**Crystals that contain sulfur: calculated Young's modulus, transverse speed of sound and volume per atom**

We compute the Young's modulus, transverse speed of sound and volume per atom of 10 crystals that contain sulfur with MACE-MPA-0, using MACE, and collect the results in the table below.

```
crystal        structure  Young's modulus (GPa)  transverse speed of sound (km/s)  volume per atom (Å³)
EuTiSO2           P4/mmm                    182                             3.510                15.146
ZrMoS2              Pmm2                    208                             3.499                16.000
Zr2HfS6            P-3m1                    142                             3.252                18.425
Li2ScSbS4           C2/m                     68                             2.849                19.407
Ge2SeS3             Imm2                     73                             2.579                20.682
NaLi2Ga3Se3S3       P31m                     54                             2.204                18.994
La4S5O                Cm                     57                             2.130                25.775
Cd3TeSeS            Imm2                     37                             1.630                30.809
AlAgSeS              R3m                     29                             1.567                24.190
In4Te2SeS             Pm                     23                             1.303                31.342
```

The transverse speed of sound and the Young's modulus follow a common trend: where the transverse speed of sound is higher, the Young's modulus is usually higher too. Compared with ZrMoS2, EuTiSO2 has a higher transverse speed of sound (3.510 km/s against 3.499 km/s), yet a lower Young's modulus (182 GPa against 208 GPa), contrary to the trend. We split the table into the 5 crystals that contain selenium and the others. Their mean transverse speed of sound is 1.857 km/s and 3.048 km/s, respectively.